Density and volume per atom computed for a set of crystals of space group P2/m

The table lists the density and volume per atom of 14 crystals of space group P2/m, calculated with PET-OMat-S in UPET. The mean atomic mass column is derived from the formula, not from the calculations. The calculations say nothing about whether each crystal can actually be made. Several of them are hypothetical.

| crystal | density (g/cm³) | mean atomic mass (u) | volume per atom (Å³) |
|---|---|---|---|
| CrRuB8 | 5.140 | 24 | 7.74 |
| TiSi3O8 | 4.145 | 22 | 8.68 |
| ZrHfCr2N4 | 8.653 | 54 | 10.31 |
| Ti3NbO8 | 4.545 | 30 | 11.10 |
| WMoN | 13.389 | 98 | 12.15 |
| NiRu | 10.719 | 80 | 12.38 |
| NbVC | 6.832 | 52 | 12.63 |
| Al5Ni2Ru3 | 7.104 | 56 | 12.99 |
| ZnCd5O6 | 7.640 | 60 | 13.10 |
| WTeO6 | 5.545 | 51 | 15.25 |
| Nb2NiPt | 11.723 | 110 | 15.57 |
| AgAuPt2 | 17.485 | 174 | 16.50 |
| NiAgSe2S2 | 5.565 | 65 | 19.33 |
| HfPdTe2S2 | 6.866 | 101 | 24.35 |

The largest volume per atom in the table belongs to HfPdTe2S2, at 24.35 Å³, and the smallest to CrRuB8, at 7.74 Å³. As a tendency, the volume per atom increases with the mean atomic mass. An exception appears when WMoN is compared with WTeO6. With a mean atomic mass of 98 u against 51 u, WMoN has the higher mean atomic mass, while its volume per atom (12.15 Å³) is smaller than that of WTeO6 (15.25 Å³).